Elastic constant C44, formation energy and Young's modulus for a set of crystals of space group R3 that contain tin

Calculations with PET-MAD-S 1.6 in UPET were carried out for 9 crystals of space group R3 that contain tin, and the resulting elastic constant C44, formation energy and Young's modulus are collected in the table.

| crystal | C44 (GPa) | formation energy (eV/atom) | Young's modulus (GPa) |
|---|---|---|---|
| Ge3Sn3N8 | 61.1 | 0.1060 | 176 |
| Ru4SiSn3 | 56.7 | -0.1145 | 170 |
| GeSn6C5 | 52.6 | 0.7550 | 163 |
| Ru4GeSn3 | 55.3 | -0.0512 | 163 |
| Al3Pd4Sn | 51.9 | -0.7749 | 145 |
| Cu3Au2PdSn6 | 34.0 | -0.1181 | 69 |
| Cu3AuPd2Sn6 | 41.9 | -0.1768 | 67 |
| CuPdSn2 | 48.5 | -0.2310 | 66 |
| CuAuSn2 | 27.8 | -0.0529 | 66 |

A higher elastic constant C44 mostly goes together with a higher Young's modulus in this table. A counterexample is given by CuPdSn2 and Cu3Au2PdSn6. Although CuPdSn2 has the higher elastic constant C44 (48.5 GPa against 34.0 GPa), a lower Young's modulus is obtained for it (66 GPa against 69 GPa).